**Calculated minimum direct gaps of crystals that contain chlorine**

Calculations with r2SCAN+D3(BJ) in GPAW 26.7.0 gave the minimum direct gaps of 17 crystals that contain chlorine. These values are collected in the table. Before these calculations, the structures had been relaxed with PBE+D3(BJ). The mean atomic mass was worked out from the formula. The calculations did not produce it.

\begin{tabular}{lrr}
\hline
crystal & minimum direct gap (eV) & mean atomic mass (u) \\
\hline
HgICl (P-4m2) & 1.18 & 121 \\
CuBiCl4 (C2/m) & 0.86 & 69 \\
GaAuCl4 (C2/m) & 1.65 & 68 \\
MgHgCl4 (P-4m2) & 2.85 & 61 \\
CuAgCl2 (P-4m2) & 1.20 & 61 \\
CuSbCl4 (C2/m) & 0.79 & 55 \\
SnCl4 (P2/c) & 2.74 & 52 \\
AlAgPCl (R3m) & 0.93 & 50 \\
CaCdCl4 (C2/m) & 4.43 & 49 \\
CaMgCd2Cl8 (P2/m) & 4.45 & 48 \\
GaCuCl4 (C2/m) & 0.99 & 46 \\
GaCuCl4 (P2/m) & 0.89 & 46 \\
ZnCl2 (Pna2\_1) & 4.59 & 45 \\
ZnCl2 (P4\_2/nmc) & 4.41 & 45 \\
MgZnCl4 (P2/m) & 5.14 & 39 \\
MgZnCl4 (C2/m) & 5.23 & 39 \\
AlCl3 (C2/m) & 5.86 & 33 \\
\hline
\end{tabular}

In minimum direct gap, AlCl3 leads the table with 5.86 eV. CuSbCl4 comes last with 0.79 eV. Where the minimum direct gap is larger, the mean atomic mass is mostly lower. MgHgCl4 is an exception. Its minimum direct gap is larger than that of GaCuCl4 (P2/m), 2.85 eV against 0.89 eV. Yet its mean atomic mass is higher, 61 u against 46 u. The minimum direct gap is almost equal for HgICl (1.18 eV) and CuAgCl2 (1.20 eV). The mean atomic mass is not: 121 u for HgICl, 61 u for CuAgCl2. The crystals that contain copper number 5. They have a mean minimum direct gap of 0.95 eV. For the rest it is 3.62 eV.